The following table contains calculated band gaps for 17 crystals that contain oxygen. The calculations were done with revTPSS in VASP 6.6.1. The structures used here are those obtained from an earlier relaxation with PBEsol. Unlike the other columns, the mean atomic mass was not calculated but obtained from the formula.

\begin{tabular}{lrrr}
\hline
crystal & structure & band gap (eV) & mean atomic mass (u) \\
\hline
Ca4Bi2O & I4/mmm & 0.82 & 85 \\
YBi2ClO4 & P4/mmm & 1.40 & 76 \\
Ba2HfO4 & I4/mmm & 3.47 & 74 \\
NaLuHf2O6 & Pmm2 & 3.26 & 65 \\
ZrTiPb2O6 & P4mm & 2.42 & 65 \\
LaRu2BiO6 & R32 & 0.00 & 65 \\
La2TiBiO6 & P4/mmm & 0.00 & 63 \\
YHf2InO7 & C2 & 3.63 & 61 \\
HfNbSn2O6 & P4/mmm & 0.00 & 60 \\
ZrHfO4 & Cmmm & 3.82 & 56 \\
ZrHf2TiO8 & P-42m & 3.58 & 52 \\
RbInCu2O4 & Amm2 & 0.00 & 49 \\
BaCaNb2O6 & P4/mmm & 0.00 & 46 \\
VInO3 & R3c & 0.00 & 43 \\
HfTi2SiO8 & C222 & 2.33 & 36 \\
Ca2ZrTiO6 & P4mm & 3.19 & 32 \\
SrLi2SiO4 & P3\_121 & 4.88 & 24 \\
\hline
\end{tabular}

The mean atomic mass and the band gap do not appear to be related in any clear way here. I find a mean band gap of 0.55 eV for the 4 crystals that contain bismuth, and 2.35 eV for the rest.